The table below lists the calculated density and mean nearest-neighbour distance of 7 crystals with the rock-salt structure that contain oxygen, obtained with CHGNet 0.3.0 in the chgnet package. Only the mean atomic mass was obtained without calculation, simply from the formula.

\begin{tabular}{lrrr}
\hline
crystal & density (g/cm³) & mean atomic mass (u) & mean nearest-neighbour distance (Å) \\
\hline
CdO & 7.8 & 64 & 2.390 \\
FeO & 5.6 & 36 & 2.197 \\
SnO & 6.7 & 67 & 2.559 \\
MgO & 3.5 & 20 & 2.128 \\
CaO & 3.3 & 28 & 2.425 \\
HgO & 11.9 & 108 & 2.470 \\
ZnO & 6.7 & 41 & 2.165 \\
\hline
\end{tabular}

At the top of the range stands SnO, with a mean nearest-neighbour distance of 2.559 Å. At the bottom stands MgO, with 2.128 Å. Next, set mean atomic mass against mean nearest-neighbour distance. On the whole, the crystals with a higher mean atomic mass are those with a larger mean nearest-neighbour distance. ZnO runs against this trend. Its mean atomic mass is higher than that of CaO (41 u against 28 u), yet its mean nearest-neighbour distance is smaller (2.165 Å against 2.425 Å). Going down a group for a single element gives the series ZnO 2.165 Å, CdO 2.390 Å, HgO 2.470 Å, along which the mean nearest-neighbour distance increases at every step.